The maximum atomic spin moment and density of states near the Fermi level given here for 6 sheets that contain manganese were calculated, with PBE+D3(BJ) as the method and VASP 6.6.1 as the code.

| crystal | form | max. spin moment of an atom (μB) | DOS within 0.2 eV of the Fermi level (states/eV per atom) |
|---|---|---|---|
| MnInBiTe4 | 2 layers | 4.1 | 0.3 |
| MnAlGaSe4 | single layer | 4.0 | 0.3 |
| VMn3O8 | single layer | 2.9 | 0.3 |
| Mn3CrO8 | single layer | 2.8 | 0.3 |
| MnS2 | parallel, S over Mn | 2.8 | 0.4 |
| MnFeTeSe | 2 layers | 2.2 | 0.5 |

In most cases, the crystal with the higher density of states near the Fermi level has the smaller maximum atomic spin moment. Of all entries, MnInBiTe4 has the largest maximum atomic spin moment (4.1 μB), while MnFeTeSe has the smallest (2.2 μB).